## Results for films with (100) faces: band gap, electron affinity and ionisation energy

Calculations with r2SCAN+D3(BJ) in the unnamed code have given us the band gap, electron affinity and ionisation energy of 6 films with (100) faces, which are set out in the table below. Structural relaxation had already been carried out with r2SCAN before these values were calculated.

```
crystal         crystal structure    film  band gap (eV)  electron affinity (eV)  ionisation energy (eV)
SrBiIO2(100)                 Cmcm   5.9 Å          3.144                    3.42                     6.6
BaLi2GeS4(100)              I-42m  10.0 Å          2.712                    3.65                     6.4
SrBiClO2(100)                Cmcm  11.4 Å          2.082                    4.06                     6.1
Cd3SeS2(100)                 Imm2  10.4 Å          1.872                    4.24                     6.1
Sr2GaSbO6(100)               I4/m   8.3 Å          1.715                    4.49                     6.2
In5Sb2P3(100)                Imm2   6.5 Å          0.778                    4.41                     5.2
```

The table suggests that a larger electron affinity goes, more often than not, with a smaller band gap. This tendency does not hold everywhere. Sr2GaSbO6(100) has a larger electron affinity than In5Sb2P3(100) (4.49 eV against 4.41 eV), yet its band gap of 1.715 eV is larger than the 0.778 eV of In5Sb2P3(100). Of all the entries, Sr2GaSbO6(100) shows the largest electron affinity, namely 4.49 eV, and SrBiIO2(100) the smallest, namely 3.42 eV.